## Crystals of space group I4mm that contain bismuth and their formation energy and mean nearest-neighbour distance

Below you will find 9 crystals of space group I4mm that contain bismuth. Their formation energy and mean nearest-neighbour distance were computed with PBE+D3(BJ) in VASP. We list the mean atomic mass for reference. It is obtained from the formula alone. A calculated crystal is not always one that can be made. Some of the crystals here exist only on paper, and calculations like these cannot settle the question.

\begin{tabular}{lrrr}
\hline
crystal & formation energy (eV/atom) & mean nearest-neighbour distance (Å) & mean atomic mass (u) \\
\hline
Bi3SbBr4O4 & -1.29 & 2.5577 & 94.4 \\
Ca3TaBiO7 & -2.42 & 2.1025 & 51.8 \\
PdPbBi & -0.22 & 2.9481 & 174.2 \\
In2AuBi2 & 0.00 & 3.1581 & 168.9 \\
In2NiBi2 & 0.04 & 2.9668 & 141.3 \\
In2CuBi2 & 0.11 & 3.0479 & 142.2 \\
Ca3BiAsO7 & -1.97 & 2.0929 & 43.0 \\
Bi4Br3ClO4 & -1.33 & 2.6080 & 97.9 \\
In2AgBi2 & 0.05 & 3.1665 & 151.1 \\
\hline
\end{tabular}

On the whole, a larger mean nearest-neighbour distance goes with a higher formation energy in this table. Expect some exceptions. Compare Ca3TaBiO7 with Ca3BiAsO7: Ca3TaBiO7 has a larger mean nearest-neighbour distance (2.1025 Å versus 2.0929 Å), and still its formation energy of -2.42 eV/atom is lower than the -1.97 eV/atom of Ca3BiAsO7. The largest mean nearest-neighbour distance in the table belongs to In2AgBi2 (3.1665 Å). The smallest mean nearest-neighbour distance belongs to Ca3BiAsO7 (2.0929 Å).